Project table of point defects in crystals that contain bromine with maximum shift of a host atom and gap between filled and empty levels

We ran rev-vdW-DF2 calculations in VASP on 9 point defects in crystals that contain bromine and collected their maximum shift of a host atom and gap between filled and empty levels in the table below.

| crystal | crystal structure | defect | max. shift of a host atom (Å) | gap between filled and empty levels (eV) |
|---|---|---|---|---|
| CrBrO | Pmmn | Br vacancy, cell of 23 atoms | 0.13 | 0.4 |
| CdPbBr4 | P2/m | Cd-on-Pb antisite, cell of 24 atoms | 0.22 | 2.5 |
| BiBrO | P4/nmm | Bi vacancy, cell of 23 atoms | 0.23 | 0.0 |
| PbBr2 | P6_3mc | Pb vacancy, cell of 23 atoms | 0.33 | 0.1 |
| GeIBr | P3m1 | I-on-Ge antisite, cell of 27 atoms | 0.47 | 0.0 |
| SnBr2 | Pnma | Br vacancy (1-fold site), cell of 23 atoms | 0.71 | 0.2 |
| FeBr3 | R-3 | Br interstitial, cell of 33 atoms | 1.27 | 0.0 |
| CrBr3 | R-3 | Br interstitial, cell of 33 atoms | 1.63 | 0.8 |
| BeBr2 | Ibam | Xe interstitial, cell of 31 atoms | 1.75 | 4.6 |

We see no clear connection between the maximum shift of a host atom and the gap between filled and empty levels in these crystals. The largest maximum shift of a host atom belongs to the Xe interstitial in BeBr2, with 1.75 Å, and the smallest maximum shift of a host atom to the Br vacancy in CrBrO, with 0.13 Å.